The table below lists the change in volume per atom and distance to the site's neighbours of 10 selenium-doped crystals, which I calculated with PBEsol in VASP.

| crystal | crystal structure | defect | change in volume (%) | mean distance to neighbours (Å) |
|---|---|---|---|---|
| B2PN | R3m | Se-doped, cell of 28 atoms | 1.2 | 1.98 |
| Si3N4 | I-43d | Se-doped, cell of 28 atoms | 6.0 | 2.24 |
| Ti8C5 | R-3m | Se-doped, cell of 26 atoms | 6.8 | 2.43 |
| Zr2N | P4_2/mnm | Se-doped, cell of 24 atoms | 5.2 | 2.50 |
| Al2SbAs | Pmn2_1 | Se-doped, cell of 32 atoms | 0.2 | 2.57 |
| HgS | zinc blende | Se-doped, cell of 32 atoms | 0.8 | 2.64 |
| PbS | rock salt | Se-doped, cell of 32 atoms | 0.7 | 3.00 |
| YSb | rock salt | Se-doped, cell of 32 atoms | -1.1 | 3.01 |
| Tl3Br2Cl | P-6m2 | Se-doped, cell of 24 atoms | -2.8 | 3.10 |
| Cs2BrCl | P4/mmm | Se-doped, cell of 32 atoms | 0.9 | 3.68 |

In general, the change in volume per atom is smaller where the distance to the site's neighbours is larger, though not in every case. The tendency does not hold for Se-doped Cs2BrCl and Se-doped Al2SbAs. The distance to the site's neighbours of Se-doped Cs2BrCl is larger (3.68 Å, against 2.57 Å for Se-doped Al2SbAs). Its change in volume per atom is larger (0.9 %, against 0.2 %). The smallest change in volume per atom in this set is that of Se-doped Tl3Br2Cl (-2.8 %), and the largest is that of Se-doped Ti8C5 (6.8 %). Averaged over the 3 crystals that contain nitrogen, the change in volume per atom is 4.1 %. For the remaining crystals, the mean is 0.8 %.